# Data brief: gap between filled and empty levels and maximum atomic spin moment of chlorine vacancies

Each row is one of 12 chlorine vacancies. The columns give gap between filled and empty levels and maximum atomic spin moment. Every value was calculated with PBEsol, using GPAW.

| crystal | crystal structure | defect | gap between filled and empty levels (eV) | max. spin moment of an atom (μB) |
|---|---|---|---|---|
| K2PdCl4 | P4/mmm | Cl vacancy, +0.75% biaxial strain in the (001) plane, cell of 27 atoms | 0.437 | 0.565 |
| NaClO4 | Cmcm | Cl vacancy, cell of 35 atoms | 0.385 | 0.502 |
| Li6MgCl8 | Fm-3m | Cl vacancy (6-fold site), cell of 29 atoms | 0.361 | 0.015 |
| Li6BrCl5 | P2/m | Cl vacancy (site 2 of 3), cell of 23 atoms | 0.339 | 0.017 |
| NaCl | rock salt | Cl vacancy, cell of 31 atoms | 0.336 | 0.014 |
| Cs2BrCl | P4/mmm | Cl vacancy, +1.2% biaxial strain in the (001) plane, cell of 31 atoms | 0.289 | 0.006 |
| Cs2SnCl6 | Fm-3m | Cl vacancy, cell of 35 atoms | 0.163 | 0.221 |
| Cs5RbCl6 | P-3m1 | Cl vacancy (site 1 of 3), cell of 35 atoms | 0.065 | 0.009 |
| Na3Li3I2Cl4 | P2/m | Cl vacancy (site 1 of 2), cell of 23 atoms | 0.058 | 0.024 |
| Li6ZnCl8 | Fm-3m | Cl vacancy (6-fold site), cell of 29 atoms | 0.019 | 0.015 |
| Cs2Ge2Br3Cl3 | Cm | Cl vacancy (1-fold site), cell of 29 atoms | 0.000 | 0.157 |
| LiAgCl2 | R-3m | Cl vacancy, cell of 27 atoms | 0.000 | 0.087 |

There is no clear pattern between the maximum atomic spin moment and the gap between filled and empty levels in this data.